This table holds calculated distance to the site's neighbours and substitution energy for 10 iodine-doped crystals. The method is LDA, the program CP2K.

| crystal | crystal structure | defect | mean distance to neighbours (Å) | substitution energy (eV) |
|---|---|---|---|---|
| MoSeS | Pm | I-doped, cell of 24 atoms | 2.771 | 1.342 |
| TiMoS4 | P-6m2 | I-doped, cell of 24 atoms | 2.742 | 1.194 |
| Al8Se7S | Pm | I-doped, cell of 32 atoms | 2.808 | 1.115 |
| Cd3TeS2 | Cmc2_1 | I-doped, cell of 36 atoms | 3.009 | 0.283 |
| TeSe | P3_221 | I-doped, +1.6% biaxial strain in the (0001) plane, cell of 24 atoms | 3.061 | 0.213 |
| CdHgSeS | P3m1 | I-doped, cell of 36 atoms | 2.970 | 0.052 |
| CdHg2Te3 | P3m1 | I-doped, cell of 24 atoms | 3.067 | -0.019 |
| Ti2TeSe3 | P3m1 | I-doped, cell of 24 atoms | 2.780 | -0.195 |
| GeBi2Sb2Te7 | P-3m1 | I-doped, cell of 36 atoms | 3.208 | -0.213 |
| Sn3Se4S2 | P-3m1 | I-doped, cell of 36 atoms | 3.026 | -0.427 |

Of all entries, I-doped GeBi2Sb2Te7 has the largest distance to the site's neighbours (3.208 Å) and I-doped TiMoS4 the smallest (2.742 Å). A larger distance to the site's neighbours tends to go with a lower substitution energy. One exception is I-doped Cd3TeS2. Its distance to the site's neighbours is larger than that of I-doped Ti2TeSe3, 3.009 Å against 2.780 Å, but its substitution energy is higher, 0.283 eV against -0.195 eV. For the 5 crystals that contain tellurium, the mean distance to the site's neighbours is 3.025 Å. For the rest it is 2.863 Å.

The energies given are for neutral defects whose atoms come from or go to the pure elements.